### Tabulated outward shift of the neighbours, gap between filled and empty levels and maximum atomic spin moment of point defects in crystals that contain scandium

The following table contains calculated values of the outward shift of the neighbours, gap between filled and empty levels and maximum atomic spin moment for 11 point defects in crystals that contain scandium. The calculations were performed in the unnamed plane-wave code with PBE.

```
crystal     crystal structure                                      defect  mean outward shift of neighbours (Å)  gap between filled and empty levels (eV)  max. spin moment of an atom (μB)
ScAl3O6                    R3  Al vacancy (site 2 of 3), cell of 39 atoms                                   0.2                                     0.000                              0.30
ScAl2InO6                  R3                In vacancy, cell of 39 atoms                                   0.1                                     0.000                              0.44
Sc3AlGa2N6                 Cm  Ga vacancy (site 1 of 2), cell of 35 atoms                                   0.3                                     0.000                              0.49
ScGaCu2O4               P-3m1                Ga vacancy, cell of 31 atoms                                   0.2                                     0.000                              0.22
Sc3GaO6                   R-3                Ga vacancy, cell of 39 atoms                                   0.1                                     0.000                              0.32
ScAlMgO4                  R3m                Al vacancy, cell of 27 atoms                                   0.2                                     0.000                              0.43
Sc3Al2GaN6                 R3   N vacancy (site 2 of 4), cell of 23 atoms                                   0.0                                     0.044                              0.08
ScIn2N3                Cmc2_1                Sc vacancy, cell of 23 atoms                                   0.3                                     0.077                              0.54
LaSc2GaO6                  R3  Sc vacancy (site 1 of 2), cell of 39 atoms                                   0.2                                     0.190                              0.33
Sc2GaInN4                P3m1  Sc vacancy (site 2 of 2), cell of 31 atoms                                   0.2                                     0.215                              0.57
Sc2P3H3O9              P6_3/m                 H vacancy, cell of 33 atoms                                   0.0                                     1.523                              0.10
```

In general, crystals with a larger maximum atomic spin moment also have a larger outward shift of the neighbours, although the relation is not strict. One exception is the In vacancy in ScAl2InO6, compared with the Al vacancy in ScAl3O6. Although the maximum atomic spin moment of the In vacancy in ScAl2InO6 is larger (0.44 μB against 0.30 μB), its outward shift of the neighbours (0.1 Å) is smaller than that of the Al vacancy in ScAl3O6 (0.2 Å).

The largest maximum atomic spin moment in the table belongs to the Sc vacancy in Sc2GaInN4 (0.57 μB). The smallest belongs to the N vacancy in Sc3Al2GaN6 (0.08 μB). For the 3 crystals in the table that contain indium, the mean maximum atomic spin moment amounts to 0.52 μB. The remaining crystals average 0.28 μB.